Below are 8 crystals that contain germanium with their effective hole mass and band gap. The values were calculated with vdW-DF-cx, using VASP 6.6.1. The crystal structures had been relaxed with PBE before these calculations.

```
crystal         structure  hole mass (mₑ)  band gap (eV)
Mg2SiGeO6              R3             2.2          4.453
Si2Ge                  Cm             0.2          0.372
HfSi2Ge2Sn3O16       Pmm2             1.5          1.491
Mg2TiGeO6              R3             1.6          3.133
MgGeO2               C2/m             1.5          2.424
Hf3Si2Ge2SnO16       Pmm2             1.6          1.615
Si9Ge               I-4m2             0.2          0.504
Mg2GeSnO6              R3             2.0          3.001
```

Of the crystals in the table, Mg2SiGeO6 has the largest band gap, 4.453 eV, and Si2Ge the smallest band gap, 0.372 eV. As a tendency, a larger band gap goes with a larger effective hole mass. An exception is Mg2TiGeO6: its band gap is larger than that of Mg2GeSnO6 (3.133 eV against 3.001 eV), yet its effective hole mass is smaller (1.6 mₑ against 2.0 mₑ). Split the table by whether the crystals contain magnesium: the 4 that do average 3.253 eV in band gap, the others 0.996 eV.